Table of band gaps for crystals with the rock-salt structure that contain selenium

This table gives the band gaps of 8 crystals with the rock-salt structure that contain selenium. The values come from WC calculations run in Elk 10.4.9. The structures used here come from an earlier relaxation with PBEsol. The column with the mean atomic mass comes from the formula alone. WC usually gives band gaps below the measured values.

| crystal | band gap (eV) | mean atomic mass (u) |
|---|---|---|
| InSe | 0.000 | 96.90 |
| SnSe | 0.000 | 98.84 |
| GeSe | 0.000 | 75.80 |
| CdSe | 0.000 | 95.69 |
| PbSe | 0.159 | 143.09 |
| MgSe | 1.811 | 51.64 |
| BaSe | 1.856 | 108.15 |
| SrSe | 2.033 | 83.30 |

The mean atomic mass varies without a clear pattern when the crystals are compared by band gap.